This table holds calculated formation energy and effective hole mass for 12 crystals that contain sulfur. The calculations used PBE+D3(BJ) and were run in VASP.

| crystal | formation energy (eV/atom) | hole mass (mₑ) |
|---|---|---|
| Bi2Sb2Te5S (Pm) | -0.19 | 0.1 |
| Ga3In5Se6S2 (P3m1) | -0.52 | 0.2 |
| GaIn3S4 (Pm) | -0.61 | 0.3 |
| GaInS2 (Pm) | -0.64 | 0.3 |
| AlGa9In2Se3S9 (P31m) | -0.66 | 0.4 |
| GaS (P6_3mc) | -0.72 | 0.4 |
| AlGa4In3S8 (P3m1) | -0.67 | 0.4 |
| W4SeS7 (Cm) | -0.90 | 0.7 |
| Mo2SeS3 (P2_1/m) | -0.92 | 0.8 |
| ZrPtS4 (P-1) | -0.99 | 0.8 |
| Sb4S3O3 (C2) | -0.76 | 0.9 |
| W4Se5S3 (P3m1) | -0.69 | 0.9 |

The formation energy and the effective hole mass tend to move in opposite directions in this set. W4Se5S3 does not follow this: its formation energy is higher than that of W4SeS7 (-0.69 eV/atom against -0.90 eV/atom), yet its effective hole mass is larger (0.9 mₑ against 0.7 mₑ).

Another exception concerns Sb4S3O3 and Mo2SeS3: Sb4S3O3 has the higher formation energy (-0.76 eV/atom against -0.92 eV/atom), yet its effective hole mass of 0.9 mₑ is larger than the 0.8 mₑ of Mo2SeS3. In this set, Bi2Sb2Te5S has the highest formation energy and ZrPtS4 the lowest formation energy, with values of -0.19 eV/atom and -0.99 eV/atom.